Young's modulus, Poisson's ratio and bulk modulus of crystals of space group C2/m that contain sulfur

The table below lists the Young's modulus, Poisson's ratio and bulk modulus of 10 crystals of space group C2/m that contain sulfur, calculated with PET-OMat-S+D3(BJ) in UPET.

```
crystal	Young's modulus (GPa)	Poisson's ratio	bulk modulus (GPa)
Ag2BiPS4	61	0.36	73.5
HfPtS4	69	0.25	46.7
RbKLa2S4	58	0.25	39.6
HfSn2S6	59	0.25	39.4
PtSnSe2S2	56	0.26	39.1
HfSnSeS3	55	0.26	38.8
ZrHfSn2Se4S4	54	0.25	36.4
Sb4Te3S3	46	0.26	31.8
Sb6Te8S	38	0.25	25.6
SbAsS3	30	0.29	24.6
```

The highest Young's modulus in the table is found for HfPtS4 (69 GPa), and the lowest Young's modulus for SbAsS3 (30 GPa). A higher bulk modulus mostly goes together with a higher Young's modulus in this table. A counterexample is given by Ag2BiPS4 and HfPtS4. Although Ag2BiPS4 has the higher bulk modulus (73.5 GPa against 46.7 GPa), a lower Young's modulus is obtained for it (61 GPa against 69 GPa). Averaged over the 3 crystals that contain antimony, the Young's modulus comes to 38 GPa, while the other crystals give a mean of 59 GPa.